# Values of distance to the site's neighbours, change in volume per atom and density of states near the Fermi level in point defects in crystals that contain titanium

Below are calculated distance to the site's neighbours, change in volume per atom and density of states near the Fermi level for 8 point defects in crystals that contain titanium. The values come from PBEsol calculations run in GPAW 26.7.0.

```
crystal     crystal structure                      defect  mean distance to neighbours (Å)  change in volume (%)  DOS within 0.4 eV of the Fermi level (states/eV per atom)
ZrTiSi2                Pmn2_1                    12.5% Ta                            2.654                  0.10                                                      0.364
TiTa4VC4                 C2/m                      25% Mo                            2.086                 −1.92                                                      0.381
TiAu4                    I4/m                     16.7% V                            2.856                 −0.12                                                      0.545
Ti2Si3Ge                 C222  Ga-doped, cell of 24 atoms                            2.855                  1.03                                                      0.397
Ti4AlSi3               I4/mmm                    8.33% As                            2.771                  0.68                                                      0.636
Ti5Si3               P6_3/mcm                       5% Nb                            2.979                  0.12                                                      0.730
TiCd                   P4/nmm                      25% Pb                            3.088                  5.66                                                      0.718
TiPd2MoSi4             P4/mmm  Li-doped, cell of 32 atoms                            2.813                 −0.07                                                      0.449
```

TiCd with 25% Pb has the largest distance to the site's neighbours in the table (3.088 Å), and TiTa4VC4 with 25% Mo has the smallest distance to the site's neighbours (2.086 Å). Crystals with a larger distance to the site's neighbours tend to have a higher density of states near the Fermi level as well. Ga-doped Ti2Si3Ge has a larger distance to the site's neighbours than Ti4AlSi3 with 8.33% As, 2.855 Å against 2.771 Å, but a lower density of states near the Fermi level, 0.397 states/eV per atom against 0.636 states/eV per atom. This runs against the trend. The distance to the site's neighbours of TiAu4 with 16.7% V (2.856 Å) is close to that of Ga-doped Ti2Si3Ge (2.855 Å). Their densities of states near the Fermi level, 0.545 states/eV per atom and 0.397 states/eV per atom, are not.